The table lists the mean nearest-neighbour distance, formation energy, effective hole mass and density of 9 crystals of three elements, calculated with r2SCAN+D3(BJ) in GPAW.

| crystal | structure | mean nearest-neighbour distance (Å) | formation energy (eV/atom) | hole mass (mₑ) | density (g/cm³) |
|---|---|---|---|---|---|
| In2TeSe | P6_3mc | 2.73 | -0.541 | 0.18 | 5.57 |
| Al4As3P | I-42m | 2.40 | -0.635 | 0.29 | 3.43 |
| GaInSe2 | P3m1 | 2.55 | -0.657 | 0.30 | 5.30 |
| Ga3BP4 | P-43m | 2.16 | -0.357 | 0.31 | 3.99 |
| BaAg2S2 | P-3m1 | 2.75 | -1.083 | 0.42 | 5.83 |
| SiBiTe3 | P-31m | 2.61 | -0.216 | 0.63 | 6.15 |
| Hg2ICl | I4mm | 2.58 | -0.619 | 0.79 | 7.37 |
| Mo2SeS3 | P2_1/m | 2.42 | -0.992 | 0.81 | 5.48 |
| MoTeSe | P6_3mc | 2.59 | -0.521 | 1.07 | 7.38 |

MoTeSe has the largest effective hole mass in the table, at 1.07 mₑ, while In2TeSe has the smallest, at 0.18 mₑ. As a rule, though not always, a higher density comes with a larger effective hole mass. Compare In2TeSe and Ga3BP4: the density is higher for In2TeSe (5.57 g/cm³ as opposed to 3.99 g/cm³), yet the effective hole mass of In2TeSe is smaller, at 0.18 mₑ against 0.31 mₑ. In2TeSe and Mo2SeS3 have almost the same density (5.57 g/cm³ and 5.48 g/cm³) but clearly different values of effective hole mass (0.18 mₑ and 0.81 mₑ).